**Formation energy and effective hole mass of crystals that contain molybdenum**

For 13 crystals that contain molybdenum I have put together the formation energy and effective hole mass below. None of these numbers are measured. They come from rVV10 calculations run in the unnamed plane-wave code. The mean atomic mass column did not need any calculation, since it comes straight from the chemical formula.

```
crystal            formation energy (eV/atom)  hole mass (mₑ)  mean atomic mass (u)
WMoO6 (Pmc2_1)                        −2.1759            1.76                 46.97
CrMoO6 (P2_1/m)                       −1.8857            2.08                 30.49
MoS2 (P6_3/mmc)                       −0.9695            0.76                 53.36
WMo3S8 (P-6m2)                        −0.9524            0.79                 60.68
W2MoS6 (P3m1)                         −0.9229            0.71                 72.89
WMoSe2S2 (P-6m2)                      −0.7335            0.80                 83.64
WMo3Se8 (P-6m2)                       −0.5604            1.04                 91.95
W2Mo2TeSe7 (Cm)                       −0.4630            1.05                103.33
Mo2Te2SeS (Cm)                        −0.4543            1.46                 93.02
WMo3S12 (Pm)                          −0.4136            1.07                 53.53
WMo3Te5S3 (Cm)                        −0.4067            1.92                100.49
W2Mo2Te5Se2S (Cm)                     −0.2690            1.38                115.63
WMoTe4 (Cm)                           −0.0740            1.46                131.70
```

There is a tendency for a higher formation energy to go with a higher mean atomic mass. It is a tendency, not a strict rule. An example that does not fit is WMo3S12, whose formation energy of −0.4136 eV/atom is higher than the −0.7335 eV/atom of WMoSe2S2, while its mean atomic mass, at 53.53 u, is lower than the 83.64 u of WMoSe2S2. The formation energy is almost identical for WMo3S12 and WMo3Te5S3, at −0.4136 eV/atom and −0.4067 eV/atom. Their mean atomic mass is not: 53.53 u for WMo3S12 and 100.49 u for WMo3Te5S3. The formation energy ranges from −2.1759 eV/atom for WMoO6 up to −0.0740 eV/atom for WMoTe4. Among the 5 crystals that contain tellurium, the formation energy averages −0.3334 eV/atom, while the other crystals average −1.0767 eV/atom.